Numerical results for crystals that contain magnesium: c-axis lattice thermal conductivity at 300 K, maximum zone-centre phonon frequency without LO shift and density

The following table holds the c-axis lattice thermal conductivity at 300 K, maximum zone-centre phonon frequency without LO shift and density of 11 crystals that contain magnesium. The values come from calculations in VASP 6.6.1 with PBEsol.

| crystal | structure | c-axis lattice thermal conductivity at 300 K (W/(m K)) | max. phonon at Γ, no LO shift (cm⁻¹) | density (g/cm³) |
|---|---|---|---|---|
| BaMg2Bi2 | P-3m1 | 5.08 | 224.8 | 6.024 |
| SrMg2Bi2 | P-3m1 | 4.30 | 226.3 | 5.871 |
| CaMg2Bi2 | P-3m1 | 4.01 | 233.6 | 5.713 |
| MgHgSe2 | P-4m2 | 1.35 | 278.2 | 5.777 |
| Ca2MgSe3 | P-3m1 | 7.17 | 286.5 | 4.008 |
| MgCdSe2 | I-42d | 5.33 | 288.6 | 4.507 |
| MgZn2S3 | R3m | 12.56 | 376.9 | 3.426 |
| MgGeP2 | I-42d | 17.03 | 381.0 | 3.010 |
| SrMg2N2 | P-3m1 | 7.16 | 487.1 | 3.827 |
| MgCd2O3 | P-3m1 | 5.13 | 496.3 | 6.960 |
| MgSnB2O6 | R-3 | 11.46 | 1228.5 | 4.499 |

In most cases, a higher density goes with a lower c-axis lattice thermal conductivity at 300 K. MgCd2O3 and CaMg2Bi2 depart from this tendency. The density of MgCd2O3 is higher (6.960 g/cm³ against 5.713 g/cm³), but its c-axis lattice thermal conductivity at 300 K is higher (5.13 W/(m K) against 4.01 W/(m K)). In the table, the c-axis lattice thermal conductivity at 300 K of MgGeP2 (17.03 W/(m K)) is the highest, and that of MgHgSe2 (1.35 W/(m K)) the lowest.